### Drude plasma energy and density of states near the Fermi level across crystals of two elements

The table below lists the Drude plasma energy and density of states near the Fermi level of 10 crystals of two elements, calculated with PBEsol in FLEUR. The structures used here come from an earlier relaxation with r2SCAN.

```
crystal           Drude plasma energy (eV)  DOS within 0.2 eV of the Fermi level (states/eV per atom)
CuAg (WC type)                        8.50                                                        0.3
IrRu (WC type)                        8.04                                                        0.9
VMo (CsCl type)                       7.85                                                        0.7
LiPd (CsCl type)                      7.04                                                        0.4
CdPt (P4/mmm)                         7.02                                                        0.3
PtRu (WC type)                        6.69                                                        1.4
Ag2B (Pnnm)                           6.48                                                        0.4
AgPd (WC type)                        6.23                                                        0.5
Pt2B (Pnnm)                           5.57                                                        0.2
Rh2B (Pnnm)                           4.59                                                        0.8
```

Sorting the crystals by Drude plasma energy does not bring any clear order into the density of states near the Fermi level. For the 3 crystals that contain boron, the mean Drude plasma energy is 5.55 eV, while the other crystals average 7.34 eV.